# Calculated minimum direct gaps: crystals of space group P-3m1

Calculated minimum direct gaps of 6 crystals of space group P-3m1 are given below. Method: QSGW. Program: VASP 6.6.1. Before these calculations, all structures had been relaxed with r2SCAN. Mean atomic masses are taken from the formulas, not from the calculations.

| crystal | mean atomic mass (u) | minimum direct gap (eV) |
|---|---|---|
| Ti2CN4 | 23.4 | 2.9 |
| Zr2CN4 | 35.8 | 3.8 |
| Hf2CN4 | 60.7 | 4.4 |
| Ca2CdO3 | 40.1 | 5.4 |
| LaScAl2O6 | 33.4 | 6.9 |
| Ca2MgO3 | 25.4 | 7.8 |

No clear connection between minimum direct gap and mean atomic mass is apparent here.